## Outward shift of the neighbours, defect formation energy and maximum gap near the Fermi level in a set of point defects in crystals that contain lead

Below you'll find outward shift of the neighbours, defect formation energy and maximum gap near the Fermi level of 6 point defects in crystals that contain lead, as calculated with PBE+D3(BJ) in VASP.

```
crystal     crystal structure                                             defect  mean outward shift of neighbours (Å)  defect formation energy (eV)  max. gap near the Fermi level (eV)
MgPb3I8                  P2/m         Pb vacancy (site 2 of 2), cell of 23 atoms                                  0.00                          3.39                                 2.6
MgPbI4                  P-3m1         I vacancy (next to 3 Pb), cell of 23 atoms                                 −0.22                          2.48                                 1.4
SnPb2I4Br2               P3m1          I vacancy (site 2 of 4), cell of 35 atoms                                 −0.22                          2.70                                 1.3
MgPbO2                   P4mm                       Pb vacancy, cell of 31 atoms                                  0.56                          2.74                                 0.8
ZnPbTeSe                  R3m                       Se vacancy, cell of 27 atoms                                 −0.54                          1.65                                 0.5
PbBi4Te7                P-3m1  Bi-on-Te antisite (site 3 of 4), cell of 36 atoms                                 −0.07                          0.91                                 0.3
```

The largest maximum gap near the Fermi level in the table belongs to the Pb vacancy in MgPb3I8 at 2.6 eV, and the smallest to the Bi-on-Te antisite in PbBi4Te7 at 0.3 eV. There is a tendency for maximum gap near the Fermi level and defect formation energy to rise together: where the maximum gap near the Fermi level is larger, the defect formation energy is usually higher too. Against the tendency, the I vacancy in MgPbI4 and the Pb vacancy in MgPbO2 stand the other way round in defect formation energy: the I vacancy in MgPbI4 has the larger maximum gap near the Fermi level (1.4 eV vs. 0.8 eV), but a defect formation energy of 2.48 eV, which is lower than 2.74 eV. For the 3 entries that contain iodine, the mean maximum gap near the Fermi level comes to 1.8 eV. The remaining crystals average 0.5 eV. All defects here are neutral, with energies given for atoms exchanged with the pure elements.